We calculated the band gaps of 9 crystals of space group Cmcm with revTPSS, using VASP, and the results are listed below. The crystal structures had been relaxed with PBEsol before these calculations. The mean atomic mass does not come out of the calculations but follows from the chemical formula.

```
crystal   band gap (eV)  mean atomic mass (u)
Na2SO4              5.4                  20.3
Na2SeO4             3.7                  27.0
Na2TeO4             2.5                  33.9
ZnSn2O5             1.0                  47.8
ScZr3N              0.0                  66.5
CsCu2Br3            2.0                  83.3
In2PbP2             0.0                  99.8
BaPd                0.0                 121.9
LaPd                0.0                 122.7
```

If you compare pairs of crystals, the one with the larger band gap mostly has the lower mean atomic mass. Compare CsCu2Br3 with ZnSn2O5: CsCu2Br3 has a larger band gap (2.0 eV versus 1.0 eV), and still its mean atomic mass of 83.3 u is higher than the 47.8 u of ZnSn2O5. Crystals that contain sodium (3 of them) have a mean band gap of 3.9 eV, whereas the other crystals average 0.5 eV. The series Na2SO4 5.4 eV, Na2SeO4 3.7 eV, Na2TeO4 2.5 eV shows a steady drop in band gap as one element moves down its group.